Listed below are 10 tellurium-doped crystals together with their change in volume per atom and gap between filled and empty levels. All values were calculated with rev-vdW-DF2 using VASP.

```
crystal,crystal structure,defect,change in volume (%),gap between filled and empty levels (eV)
Mo2SeS3,P2_1/m,"Te-doped, cell of 24 atoms",2.05,0.7
HgSe,P3_221,"Te-doped, cell of 24 atoms",1.65,0.6
GeSnSe2,Pmn2_1,"Te-doped, cell of 32 atoms",1.36,0.4
Ga3InSe4,P3m1,"Te-doped, cell of 32 atoms",1.47,0.4
TiS3,P2_1/m,"Te-doped, cell of 32 atoms",2.16,0.3
SnSe2,CdI2 type,"Te-doped, cell of 27 atoms",1.42,0.2
BiSeI,Pnma,"Te-doped, cell of 24 atoms",-0.82,0.1
PtS2,CdI2 type,"Te-doped, cell of 27 atoms",3.26,0.1
WSe2,P6_3/mmc,"Te-doped, cell of 24 atoms",3.78,0.0
As5P,Aem2,"Te-doped, cell of 36 atoms",0.74,0.0
```

A mean gap between filled and empty levels of 0.3 eV is found for the 7 crystals that contain selenium, compared with 0.1 eV for the rest. Between change in volume per atom and gap between filled and empty levels, no clear connection can be made out for these crystals.